The table below lists the lattice parameter a, elastic constant C44, minimum optical phonon frequency and density of 9 crystals with the half-Heusler structure, calculated with PET-OMat-S in UPET.

| crystal | a (Å) | C44 (GPa) | min. optical phonon at Γ (cm⁻¹) | density (g/cm³) |
|---|---|---|---|---|
| TaAlPt | 6.064 | 76.09 | 179.7 | 12.00 |
| TaIrGe | 6.024 | 69.13 | 177.8 | 13.54 |
| LuPtBi | 6.664 | 48.09 | 113.3 | 12.99 |
| PdPtSi | 5.731 | 43.30 | 169.7 | 11.63 |
| PdRuGe | 5.800 | 38.41 | 187.7 | 9.53 |
| CoPtGe | 5.672 | 35.73 | 182.9 | 11.89 |
| VFeBi | 5.937 | 10.63 | 180.7 | 10.02 |
| MgCuN | 5.145 | 0.19 | 100.5 | 4.97 |
| KAlSi | 6.764 | 0.12 | 212.1 | 2.02 |

The density is highest for TaIrGe and lowest for KAlSi, with values of 13.54 g/cm³ and 2.02 g/cm³. Taken as a whole, the table shows a tendency for the density to be higher in crystals whose elastic constant C44 is higher. For TaAlPt (elastic constant C44 76.09 GPa, density 12.00 g/cm³) and TaIrGe (elastic constant C44 69.13 GPa, density 13.54 g/cm³), the tendency fails: the higher elastic constant C44 belongs to TaAlPt, yet its density is lower. The 4 crystals that contain platinum have a mean density of 12.13 g/cm³, and the others one of 8.02 g/cm³.